### Densities of crystals of space group Cmmm

The table below lists the densities of 11 crystals of space group Cmmm, calculated with PET-OMat-S in UPET 0.3.1. The mean atomic mass depends only on the formula, so it is not a result of the calculations.

| crystal | density (g/cm³) | mean atomic mass (u) |
|---|---|---|
| MgFeF4 | 3.58 | 26.02 |
| MgAl2 | 2.37 | 26.09 |
| Na6ICl5 | 2.41 | 36.84 |
| WTeO6 | 5.55 | 50.93 |
| CoNi3 | 9.05 | 58.75 |
| La2YTaO7 | 6.65 | 59.97 |
| Co3Pd2Si3Ge2 | 7.49 | 61.92 |
| Ta2O5 | 7.41 | 63.13 |
| Al6NiPt2Ru3 | 9.26 | 76.16 |
| TaFeSe4 | 7.18 | 92.11 |
| Al6CoPt5 | 11.54 | 99.69 |

Sorting the table by density shows the mean atomic mass mostly increasing along with it. CoNi3 goes against the trend when set beside TaFeSe4. Its density is higher, 9.05 g/cm³ against 7.18 g/cm³, while its mean atomic mass is lower, 58.75 u against 92.11 u. Although its atoms are heavier, TaFeSe4 is the less dense of the two because they take up more room, 21.3 Å³ per atom against 10.8 Å³ for CoNi3. For the other crystals the mean density is 5.55 g/cm³, whereas the 3 crystals that contain cobalt average 9.36 g/cm³. The highest density in the table, 11.54 g/cm³, is found for Al6CoPt5. At the other end, MgAl2 has the lowest density, 2.37 g/cm³.

A calculation of this type does not establish that a crystal can be made, and several of the crystals here exist only on paper.